We calculated the minimum direct gaps of 8 crystals of two elements with r2SCAN+D3(BJ), using GPAW, and collect the results in the table below. All calculations were performed on structures that had previously been relaxed with HSE06. The mean atomic mass listed in the table is not a calculated quantity but follows directly from the chemical formula.

| crystal | structure | mean atomic mass (u) | minimum direct gap (eV) |
|---|---|---|---|
| SiO2 | C2/m | 20.0 | 7.1 |
| SiO2 | I4_1/amd | 20.0 | 8.2 |
| SiO2 | fluorite | 20.0 | 2.7 |
| BeS | P4_2/mnm | 20.5 | 4.4 |
| MgS | P4_2/mnm | 28.2 | 4.1 |
| ZnS | P4_2/mnm | 48.7 | 2.8 |
| CdS | P4_2/mnm | 72.2 | 1.7 |
| InP | wurtzite | 72.9 | 1.1 |

With a minimum direct gap of 8.2 eV, SiO2 (I4_1/amd) stands at the upper end of the range, while InP, at 1.1 eV, marks the lower end. For the majority of entries, a crystal whose mean atomic mass is higher than that of another has a smaller minimum direct gap. Comparing BeS and SiO2 (fluorite) shows a deviation from this behaviour, since BeS combines a higher mean atomic mass (20.5 u against 20.0 u) with a minimum direct gap that is larger (4.4 eV against 2.7 eV).